## Crystals of two elements compared by density and volume per atom

We ran PBEsol+D3(BJ) calculations in VASP for 11 crystals of two elements, and the table gives their density and volume per atom. The mean atomic mass is not a result of the calculations. It follows directly from the formula.

```
crystal	structure	density (g/cm³)	volume per atom (Å³)	mean atomic mass (u)
InSe	P6_3/mmc	5.82	27.6	97
FeO	rock salt	6.31	9.4	36
NiO	rock salt	7.19	8.6	37
CeO2	fluorite	7.39	12.9	57
LaI	NiAs type	7.41	29.8	133
Sn3Se	Cu3Au type	7.50	24.1	109
PbO2	rutile	9.46	14.0	80
LaRu2	cubic Laves	10.66	17.7	114
HfO2	fluorite	11.20	10.4	70
LuN	rock salt	12.30	12.8	94
WC	Cmmm	14.69	11.1	98
```

Crystals with a higher mean atomic mass mostly have a larger volume per atom as well. Compare WC with PbO2. With 98 u, WC has a higher mean atomic mass than PbO2 (80 u), and still its volume per atom of 11.1 Å³ is smaller than that of PbO2, which is 14.0 Å³. For InSe and WC the mean atomic mass is almost the same, 97 u and 98 u, but the volumes per atom differ clearly, at 27.6 Å³ and 11.1 Å³. Averaged over the 5 crystals that contain oxygen, the volume per atom is 11.1 Å³, against 20.5 Å³ for the rest. LaI tops the table in volume per atom with 29.8 Å³, while NiO comes last with 8.6 Å³.